### Mean nearest-neighbour distance and surface energy for a set of films that contain phosphorus

Table contents: mean nearest-neighbour distance and surface energy of 10 films that contain phosphorus, from SevenNet-0+D3(BJ) calculations performed with SevenNet.

<table>
<tr><th>crystal</th><th>crystal structure</th><th>film</th><th>mean nearest-neighbour distance (Å)</th><th>surface energy (J/m²)</th></tr>
<tr><td>GaIn4P5(11-20)</td><td>R3m</td><td>8.3 Å</td><td>2.4678</td><td>0.748</td></tr>
<tr><td>CaIn2P2(11-20)</td><td>P6_3/mmc</td><td>8.0 Å</td><td>2.6059</td><td>0.904</td></tr>
<tr><td>Sr2ZnBiP(010)</td><td>P2_1/m</td><td>6.7 Å</td><td>2.6501</td><td>0.827</td></tr>
<tr><td>MgSnP2(110)</td><td>I-42d</td><td>4.2 Å</td><td>2.4646</td><td>0.717</td></tr>
<tr><td>InP(110)</td><td>zinc blende</td><td>6.3 Å</td><td>2.5339</td><td>0.744</td></tr>
<tr><td>Ga5As3P2(11-20)</td><td>R3m</td><td>3.9 Å</td><td>2.3797</td><td>0.724</td></tr>
<tr><td>BPS4(100)</td><td>I-4</td><td>5.3 Å</td><td>1.9205</td><td>0.540</td></tr>
<tr><td>AlGaInP3(010)</td><td>Cm</td><td>7.9 Å</td><td>2.3642</td><td>0.928</td></tr>
<tr><td>Al2InAs2P(010)</td><td>Cm</td><td>8.1 Å</td><td>2.4049</td><td>0.817</td></tr>
<tr><td>Al2AsP(11-20)</td><td>P3m1</td><td>9.8 Å</td><td>2.3734</td><td>0.898</td></tr>
</table>

Mean nearest-neighbour distance and surface energy show no systematic correlation here. The mean nearest-neighbour distance ranges from 1.9205 Å for BPS4(100) to 2.6501 Å for Sr2ZnBiP(010).